**Silver-doped crystals: distance to the site's neighbours and change in volume per atom**

This brief covers 14 silver-doped crystals. For each, it gives distance to the site's neighbours and change in volume per atom. The values come from PET-OMat-S calculations run in UPET.

| crystal | crystal structure | defect | mean distance to neighbours (Å) | change in volume (%) |
|---|---|---|---|---|
| Cu2GeO4 | I4_1/amd | Ag-doped, cell of 28 atoms | 2.131 | 3.4 |
| MgZn2 | cubic Laves | Ag-doped, cell of 24 atoms | 2.674 | 0.8 |
| Zr3Au | Pm-3n | Ag-doped, cell of 32 atoms | 3.109 | 0.2 |
| In2Si2O7 | C2/m | Ag-doped, cell of 33 atoms | 2.280 | 0.6 |
| MgSiP2 | I-42d | Ag-doped, cell of 40 atoms | 2.518 | −0.2 |
| GaCuSe2 | I-42d | Ag-doped, cell of 32 atoms | 2.604 | 1.7 |
| Mg3ZnTe4 | P-43m | Ag-doped, cell of 32 atoms | 2.807 | −0.2 |
| MgCN2 | R-3m | Ag-doped, cell of 64 atoms | 2.437 | 1.5 |
| Fe | bcc | Ag-doped, cell of 32 atoms | 2.558 | 2.6 |
| PdPt3Si2 | C222 | Ag-doped, cell of 24 atoms | 2.750 | 1.0 |
| Cu2Sb | P4/nmm | Ag-doped, −1.5% biaxial strain in the (001) plane, cell of 24 atoms | 2.778 | 1.3 |
| ZnO | zinc blende | Ag-doped, cell of 32 atoms | 2.269 | 1.8 |
| Cu2HgSiTe4 | I-42m | Ag-doped, cell of 40 atoms | 2.800 | −0.7 |
| SiGeO4 | Cmmm | Ag-doped, cell of 24 atoms | 2.031 | 6.2 |

Sorting by change in volume per atom roughly reverses the order by distance to the site's neighbours. The crystals with a larger change in volume per atom mostly show a smaller distance to the site's neighbours. The trend fails for Ag-doped Cu2Sb and Ag-doped MgSiP2. By change in volume per atom, Ag-doped Cu2Sb is ahead: 1.3 % against −0.2 %. By distance to the site's neighbours, the result is larger for Ag-doped Cu2Sb: 2.778 Å against 2.518 Å. Ag-doped GaCuSe2 and Ag-doped In2Si2O7 form another exception. Ag-doped GaCuSe2 has the larger change in volume per atom, at 1.7 % against 0.6 %. Yet its distance to the site's neighbours is larger, at 2.604 Å against 2.280 Å. The distance to the site's neighbours spans from 2.031 Å for Ag-doped SiGeO4 to 3.109 Å for Ag-doped Zr3Au.